### Calculated density and volume per atom of crystals of three elements

Collected here are the density and volume per atom of 11 crystals of three elements, as obtained from PBEsol calculations in VASP. No calculation is needed for the mean atomic mass, which is given by the formula.

```
crystal           mean atomic mass (u)  density (g/cm³)  volume per atom (Å³)
Li4SO (R-3m)                     12.64              1.8                 11.40
BiAs3P4 (P-43m)                  69.71              3.9                 29.79
NaScI4 (P4/mmm)                  95.92              4.6                 34.83
ScGa3P4 (Cmmm)                   47.25              4.6                 17.07
SbAsSe4 (P4/mmm)                 85.43              4.6                 30.51
LiNbO3 (R-3c)                    29.57              4.7                 10.56
ScAl2As3 (Immm)                  53.95              4.7                 18.90
PdGe2S3 (Immm)                   57.98              5.3                 18.09
Sr2Sb3P (P-3m1)                  95.25              5.5                 28.76
AlGa3O6 (R3)                     33.21              5.9                  9.42
CdSiN2 (P-4m2)                   42.13              5.9                 11.76
```

At one end of the range lies NaScI4, with a volume per atom of 34.83 Å³. At the other lies AlGa3O6, with 9.42 Å³. Where the volume per atom is larger, the mean atomic mass is mostly higher too. Li4SO and AlGa3O6 run against this tendency: the volume per atom of Li4SO is larger (11.40 Å³ against 9.42 Å³), yet its mean atomic mass is lower (12.64 u against 33.21 u).